13 crystals with the wurtzite structure with their lattice parameter c and mean nearest-neighbour distance, calculated with PET-OMat-S in UPET 0.3.1. The mean atomic mass is not a calculated result. It follows from the formula.

```
crystal,c (Å),mean atomic mass (u),mean nearest-neighbour distance (Å)
SiC,5.0715,20.05,1.8930
CuO,5.3404,39.77,1.9492
TaN,6.0617,97.48,1.9864
SnC,5.8675,65.36,2.1970
CdO,5.8102,64.20,2.2275
CuCl,6.2912,49.50,2.3179
FeSe,6.4977,67.41,2.4059
BeTe,6.5727,68.31,2.4517
LiBr,6.7557,43.42,2.5505
HgS,6.9181,116.33,2.5978
CuI,7.0250,95.22,2.6145
GeSn,7.2012,95.67,2.6899
HgSe,7.2534,139.78,2.7165
```

On the whole, the larger the mean nearest-neighbour distance, the larger the lattice parameter c. Against the trend, CdO has a larger mean nearest-neighbour distance than TaN, 2.2275 Å against 1.9864 Å, while its lattice parameter c of 5.8102 Å is smaller than the 6.0617 Å of TaN. Of all entries, HgSe has the largest mean nearest-neighbour distance and SiC the smallest mean nearest-neighbour distance, with 2.7165 Å and 1.8930 Å.